**Crystals of space group Amm2 and their calculated Poisson's ratio, Young's modulus and Debye temperature**

Calculations with MACE at the MACE-MPA-0 level supply the Poisson's ratio, Young's modulus and Debye temperature of the 8 crystals of space group Amm2 assembled in the table.

| crystal | Poisson's ratio | Young's modulus (GPa) | elastic Debye temperature (K) |
|---|---|---|---|
| ZnCd3SeS3 | 0.353 | 45.4 | 214.91 |
| SrLaSn8 | 0.317 | 47.0 | 176.28 |
| ScZrAgHg5 | 0.358 | 59.9 | 163.25 |
| MnFeS2O8 | 0.298 | 74.3 | 419.58 |
| Sc3ZrHf2FeTe2 | 0.297 | 97.2 | 264.05 |
| Mn5ZnIr2 | 0.204 | 167.7 | 342.65 |
| Zr3Ru2MoSi3 | 0.295 | 239.4 | 462.41 |
| FeNiB | 0.288 | 285.6 | 605.08 |

- At one end of the range of Young's moduli stands FeNiB with 285.6 GPa, at the other ZnCd3SeS3 with 45.4 GPa.
- In most of these crystals a higher Young's modulus is matched by a lower Poisson's ratio, although this holds as a tendency rather than a rule.
- One pair that goes against it is ScZrAgHg5 and ZnCd3SeS3. Although ScZrAgHg5 has the higher Young's modulus, 59.9 GPa compared with 45.4 GPa, its Poisson's ratio of 0.358 is higher than the 0.353 of ZnCd3SeS3.